Screening of crystals of space group P3m1 that contain antimony by lattice parameter a and transverse speed of sound

Here are 12 crystals of space group P3m1 that contain antimony with their lattice parameter a and transverse speed of sound. Every value was computed with PBE, and the runs were done in GPAW 26.7.0.

```
crystal    a (Å)  transverse speed of sound (km/s)
GaB2SbAs2  3.735                              3.45
AlBSbAs    3.860                              3.39
Al3SbAs2   4.170                              3.04
Al2SbAs    4.215                              2.88
AlGaSbAs   4.211                              2.69
AlInSbP    4.248                              2.53
GaAlSb2    4.382                              2.45
AlGa2Sb3   4.394                              2.42
Al2InSb3   4.486                              2.36
GaInSbAs   4.365                              2.22
AlGaInSb3  4.491                              2.20
K2Pb2SbP   4.419                              1.50
```

The transverse speed of sound spans from 1.50 km/s for K2Pb2SbP up to 3.45 km/s for GaB2SbAs2. There is a general tendency for a higher transverse speed of sound to come with a smaller lattice parameter a, with some exceptions. Compare AlGa2Sb3 with GaInSbAs: the transverse speed of sound is higher for AlGa2Sb3 (2.42 km/s against 2.22 km/s), while the lattice parameter a is larger (4.394 Å against 4.365 Å).

These results don't show which of the crystals can be made in practice, and a few of them exist only on paper.